### Computed electron affinity, ionisation energy and band gap for a set of films with (110) faces

Using SIESTA with optB88-vdW, I calculated the electron affinity, ionisation energy and band gap of 6 films with (110) faces, and these are the values. All structures come from an earlier relaxation with PBE.

| crystal | crystal structure | film | electron affinity (eV) | ionisation energy (eV) | band gap (eV) |
|---|---|---|---|---|---|
| SiO2(110) | I-4 | 12.5 Å | 4.46 | 8.3 | 3.83 |
| YNbO4(110) | C2/c | 9.6 Å | 2.15 | 5.5 | 3.39 |
| SiC(110) | zinc blende | 6.2 Å, H-capped | 2.77 | 5.4 | 2.64 |
| MgHfN2(110) | I-42d | 8.6 Å | 2.56 | 3.9 | 1.33 |
| HgTe(110) | zinc blende | 7.1 Å | 4.13 | 5.1 | 1.01 |
| Ca3BN3(110) | P4/mmm | 12.6 Å | 1.77 | 2.6 | 0.84 |

Of all entries, SiO2(110) shows the largest band gap, at 3.83 eV, while the smallest band gap belongs to Ca3BN3(110), at 0.84 eV. Crystals with a larger band gap mostly have a higher ionisation energy as well. This does not hold for MgHfN2(110) and HgTe(110). With 1.33 eV against 1.01 eV, MgHfN2(110) has the larger band gap, yet its ionisation energy is lower: 3.9 eV against 5.1 eV.